Listed are 13 crystals of three elements with their density and volume per atom, all computed at the PBE level in VASP.

| crystal | structure | density (g/cm³) | volume per atom (Å³) |
|---|---|---|---|
| CdHg2Te3 | C2 | 7.270 | 34.12 |
| CoCO3 | R-3c | 4.143 | 9.54 |
| AlCuAg | Imm2 | 7.420 | 14.80 |
| GaAlN2 | Pm | 4.625 | 11.19 |
| Mn6NiPt5 | Pmmm | 12.826 | 14.71 |
| Ba3SiS | Pm-3m | 3.675 | 42.67 |
| BaTi2O5 | C2/m | 4.976 | 13.06 |
| Co2PdSi6 | P-3m1 | 5.218 | 13.89 |
| MoSiGe | Cmcm | 7.519 | 14.48 |
| MgCd3F8 | Immm | 4.787 | 14.85 |
| Mn2TeS | R3m | 4.229 | 26.46 |
| Co2NiPt | Pmmm | 12.583 | 12.26 |
| SiP2O7 | P6_3/m | 2.789 | 12.03 |

The largest volume per atom belongs to Ba3SiS (42.67 Å³), the smallest volume per atom to CoCO3 (9.54 Å³). No clear link between density and volume per atom appears here. The density of a crystal is its mean atomic mass over its volume per atom. For mass in u and volume in Å³, the factor 1.6605 converts the ratio to g/cm³.